The table lists the mean nearest-neighbour distance and basal-plane lattice thermal conductivity at 300 K of 12 crystals of space group R-3m that contain oxygen, all calculated with PET-OMAD-S in UPET.

<table>
<tr><th>crystal</th><th>mean nearest-neighbour distance (Å)</th><th>basal-plane lattice thermal conductivity at 300 K (W/(m K))</th></tr>
<tr><td>RbTlO2</td><td>2.4545</td><td>4.15</td></tr>
<tr><td>RbScO2</td><td>2.3172</td><td>8.24</td></tr>
<tr><td>MgZnO2</td><td>2.1123</td><td>10.52</td></tr>
<tr><td>GaIn3Cd2O8</td><td>2.1014</td><td>10.85</td></tr>
<tr><td>Zn2GaIn3O8</td><td>2.0398</td><td>11.94</td></tr>
<tr><td>Mg3ZnO4</td><td>2.1090</td><td>12.86</td></tr>
<tr><td>CaMgO2</td><td>2.2175</td><td>14.63</td></tr>
<tr><td>Mg2GaIn3O8</td><td>2.0458</td><td>15.28</td></tr>
<tr><td>Mg3ZnGe2O8</td><td>1.8702</td><td>15.58</td></tr>
<tr><td>Mg3ZnSn2O8</td><td>2.0061</td><td>16.09</td></tr>
<tr><td>LiCoO2</td><td>1.9503</td><td>38.44</td></tr>
<tr><td>B6O</td><td>1.5738</td><td>200.65</td></tr>
</table>

The basal-plane lattice thermal conductivity at 300 K and the mean nearest-neighbour distance tend to move in opposite directions: crystals with a higher basal-plane lattice thermal conductivity at 300 K mostly show a smaller mean nearest-neighbour distance. Compare CaMgO2 and GaIn3Cd2O8. Although the basal-plane lattice thermal conductivity at 300 K of CaMgO2 is higher (14.63 W/(m K) against 10.85 W/(m K)), its mean nearest-neighbour distance (2.2175 Å) is larger than the 2.1014 Å of GaIn3Cd2O8.